For 9 crystals of space group C2/m, the density of states near the Fermi level and formation energy given below were calculated with PBEsol using Quantum ESPRESSO. The mean atomic mass needs no calculation beyond the formula itself.

```
crystal    mean atomic mass (u)  DOS within 0.2 eV of the Fermi level (states/eV per atom)  formation energy (eV/atom)
Al5Fe2Ni3                    42                                                      0.501                      -0.537
Ta2Nb2CN3                    75                                                      0.307                      -1.171
Ti3Al4                       36                                                      0.738                      -0.272
La5SbN4                      87                                                      0.189                      -1.267
CoSi                         44                                                      0.391                      -0.610
Ta2Mo2CN3                    76                                                      0.222                      -0.776
Ta2Ru2CN3                    77                                                      0.443                      -0.235
La5AsN4                      83                                                      0.132                      -1.331
Ta4Ru2N3                    108                                                      0.596                      -0.699
```

Among these crystals, La5AsN4 has the lowest formation energy, -1.331 eV/atom, while that of Ta2Ru2CN3 is highest, -0.235 eV/atom. The density of states near the Fermi level and the formation energy tend to rise together: a higher density of states near the Fermi level usually means a higher formation energy. Ta4Ru2N3 and Ta2Ru2CN3 go against this tendency: Ta4Ru2N3 has the higher density of states near the Fermi level (0.596 states/eV per atom against 0.443 states/eV per atom), yet its formation energy, -0.699 eV/atom, is lower than that of Ta2Ru2CN3, -0.235 eV/atom.